# The calculated Poisson's ratio, maximum zone-centre phonon frequency without LO shift, Young's modulus and Debye temperature of a set of crystals of space group C2/m

Using MACE-MPA-0 in MACE, we calculated the Poisson's ratio, maximum zone-centre phonon frequency without LO shift, Young's modulus and Debye temperature of 12 crystals of space group C2/m, and the results are collected in the table below.

```
crystal,Poisson's ratio,"max. phonon at Γ, no LO shift (cm⁻¹)",Young's modulus (GPa),elastic Debye temperature (K)
InCu7O4,0.4414,627,23.10,161.2
TiPtSn2Se8,0.2901,204,35.34,170.5
Cd4TeSeS2,0.3126,208,59.29,219.1
Al5Ni,0.3807,340,72.76,369.3
Li2GaInO4,0.2609,541,139.62,492.3
ScTaO4,0.3406,827,151.69,436.1
NiCu2Pt,0.3318,232,177.66,331.6
Mg4ZrSiO8,0.2787,687,189.57,667.6
Y3Sc2GaN6,0.2676,580,238.20,585.5
MoSiGe,0.1897,369,352.09,597.7
ZrTi5N6,0.2594,593,360.40,767.7
Al6GaInN8,0.2352,756,381.93,861.8
```

For Young's modulus, Al6GaInN8 sits at the upper end of the table with 381.93 GPa and InCu7O4 at the lower end with 23.10 GPa. Where the Young's modulus is higher, the Debye temperature is usually higher as well. The trend is not without exceptions. The Young's modulus of NiCu2Pt is higher than that of Li2GaInO4, 177.66 GPa compared with 139.62 GPa, but the Debye temperature of NiCu2Pt is lower: 331.6 K against 492.3 K. A mean Young's modulus of 326.84 GPa for the 3 crystals that contain nitrogen compares with 133.46 GPa for all the others.